For 12 films with (100) faces, the surface energy and mean nearest-neighbour distance were calculated with PBEsol in Quantum ESPRESSO. The values are given below.

| crystal | crystal structure | film | surface energy (J/m²) | mean nearest-neighbour distance (Å) |
|---|---|---|---|---|
| Al4N3F3(100) | C2 | 8.1 Å | 1.85 | 1.845 |
| RuO2(100) | rutile | 4.5 Å | 1.69 | 1.887 |
| MgGaN(100) | P4/nmm | 4.8 Å | 1.58 | 1.916 |
| MnCoB2(100) | Pmn2_1 | 6.0 Å | 3.36 | 1.920 |
| Sc2AlN3(100) | Cmc2_1 | 10.6 Å | 1.58 | 1.965 |
| SnO2(100) | rutile | 7.2 Å | 1.28 | 2.033 |
| ZrHfN2(100) | Pmmn | 4.7 Å | 2.79 | 2.096 |
| BaSrHf2O6(100) | I-42m | 8.7 Å | 1.34 | 2.122 |
| Pd2SiGe(100) | Pmn2_1 | 3.5 Å | 1.36 | 2.330 |
| FeCo(100) | Cmmm | 6.9 Å | 2.91 | 2.365 |
| MnFe6(100) | C2/m | 4.4 Å | 3.10 | 2.378 |
| ZrSiSe(100) | P4/nmm | 9.0 Å | 1.76 | 2.637 |

No clear relation between the surface energy and the mean nearest-neighbour distance is seen in this table. The surface energy of MnCoB2(100), 3.36 J/m², is the highest surface energy in the table. At the other end stands SnO2(100) with 1.28 J/m². Averaged over the 3 crystals that contain oxygen, the surface energy is 1.44 J/m². Over the remaining crystals it is 2.25 J/m².